Formation energy, density and mean nearest-neighbour distance of crystals of four elements

What the table holds is the formation energy, density and mean nearest-neighbour distance of 11 crystals of four elements, and every value comes from a PET-OMAD-S calculation run in UPET 0.3.1.

```
crystal      structure  formation energy (eV/atom)  density (g/cm³)  mean nearest-neighbour distance (Å)
HfTiNbN3          P3m1                      −1.686              9.6                                2.165
BaZnGaPt           R3m                      −0.571              8.1                                2.738
Nb3V3GaGe           R3                      −0.243              8.0                                2.518
Ti2Nb2MoN5          Cm                      −1.323              7.5                                2.109
TaNbCu6Te8       P-42m                      −0.211              6.9                                2.592
Si3Ge6SnPb2         Cm                       0.159              5.7                                2.492
Ga5AsP2N2          R3m                      −0.203              5.1                                2.132
Si3Ge2SnC2        P3m1                       0.338              4.6                                2.079
MgGa2SiAs4        Aem2                      −0.266              4.4                                2.410
Sc3Al2GaN6          R3                      −1.409              3.8                                1.948
ZnH4SN2           P2_1                      −0.376              2.7                                1.326
```

- Nothing in the table has a mean nearest-neighbour distance above that of BaZnGaPt, 2.738 Å, or below that of ZnH4SN2, 1.326 Å.
- Most of the time, the crystal with the higher density is also the one with the larger mean nearest-neighbour distance.
- One exception is HfTiNbN3 against TaNbCu6Te8: HfTiNbN3 has the higher density (9.6 g/cm³ against 6.9 g/cm³), yet its mean nearest-neighbour distance is smaller, 2.165 Å against 2.592 Å.